**Effective electron mass and effective hole mass calculated for crystals that contain zinc**

We calculated the effective electron mass and effective hole mass of 14 crystals that contain zinc with GLLB-SC, using GPAW, and collect the results in the table below. The crystal structures used in these calculations had been relaxed beforehand with r2SCAN. The mean atomic mass listed in the table is not a calculated quantity but follows directly from the chemical formula.

```
crystal               mean atomic mass (u)  electron mass (mₑ)  hole mass (mₑ)
ZnCdTe2 (P3m1)                       108.2               0.089             0.2
MgZnCd2Te4 (Pm)                      103.1               0.117             0.3
ZnCd3Te2Se2 (P3m1)                   102.0               0.088             0.3
Zn5SnTe6 (P3m1)                      100.9               0.674             0.4
ZnCd3TeSe3 (Amm2)                     95.9               0.093             0.2
Mg3Zn3Cd2Te8 (Cmm2)                   94.7               0.147             0.3
MgZnCdTeSe2 (Cmc2_1)                  81.3               0.149             0.4
BaSrZnP2 (Cmc2_1)                     70.5               0.352             0.4
Zn3Cd3TeS5 (P3m1)                     68.4               0.159             0.3
HfZnN2 (R-3m)                         68.0               0.591             0.6
MgZn3Se4 (P3m1)                       67.0               0.140             0.4
Zn8TeSe3S4 (P3m1)                     63.5               0.150             0.3
Zn5HgS6 (P3m1)                        60.0               0.204             0.6
Na2Zn2O3 (P4_32_12)                   32.1               0.363             1.3
```

Of all entries, the effective electron mass is largest for Zn5SnTe6, at 0.674 mₑ, and smallest for ZnCd3Te2Se2, at 0.088 mₑ. A larger effective hole mass is, for most of the crystals, accompanied by a larger effective electron mass. Comparing MgZn3Se4 and Zn3Cd3TeS5 shows a deviation from this behaviour, since MgZn3Se4 combines a larger effective hole mass (0.4 mₑ against 0.3 mₑ) with an effective electron mass that is smaller (0.140 mₑ against 0.159 mₑ). Zn5HgS6 and Zn5SnTe6 provide another counterexample, since Zn5HgS6 combines the larger effective hole mass of the two (0.6 mₑ vs. 0.4 mₑ) with an effective electron mass that is smaller than that of Zn5SnTe6 (0.204 mₑ vs. 0.674 mₑ). A mean effective electron mass of 0.120 mₑ is found for the 7 crystals that contain cadmium, and one of 0.353 mₑ for all others.